### Calculated minimum direct gaps for crystals that contain fluorine

What follows is a table of minimum direct gaps for 12 crystals that contain fluorine, computed with G0W0@PBE in ABINIT. The crystal structures themselves had been relaxed beforehand with a different method, PBE. Unlike the other columns, the mean atomic mass is simply worked out from the formula and is not a computed result.

| crystal | structure | mean atomic mass (u) | minimum direct gap (eV) |
|---|---|---|---|
| ScF3 | ReO3 type | 25 | 11.446 |
| NaF | rock salt | 21 | 10.414 |
| YF3 | Fm-3m | 36 | 9.325 |
| RbF | CsCl type | 52 | 9.141 |
| RbF | zinc blende | 52 | 8.415 |
| ScF3 | Fm-3m | 25 | 6.588 |
| SbF3 | Fm-3m | 45 | 4.791 |
| InHF2 | P4/mmm | 38 | 4.484 |
| ScTaN2F2 | P-4m2 | 49 | 4.061 |
| YTaN2F2 | P-4m2 | 56 | 3.333 |
| TaInN2F2 | P-4m2 | 60 | 1.994 |
| La2BiClF2 | P4mm | 93 | 0.442 |

- The minimum direct gap and the mean atomic mass mostly move in opposite directions here, with a larger minimum direct gap usually meaning a lower mean atomic mass.
- Compare RbF (CsCl type) with InHF2: the minimum direct gap is 9.141 eV for RbF (CsCl type) and 4.484 eV for InHF2, so RbF (CsCl type) has the larger minimum direct gap. Even so, its mean atomic mass of 52 u is higher than the 38 u of InHF2.
- If you separate out the 3 crystals that contain tantalum, their mean minimum direct gap is 3.129 eV, compared with 7.227 eV for the rest.
- The minimum direct gap ranges from 0.442 eV for La2BiClF2 up to 11.446 eV for ScF3 (ReO3 type).

Calculations of this sort don't establish that each crystal can be made, and some of them exist only on paper.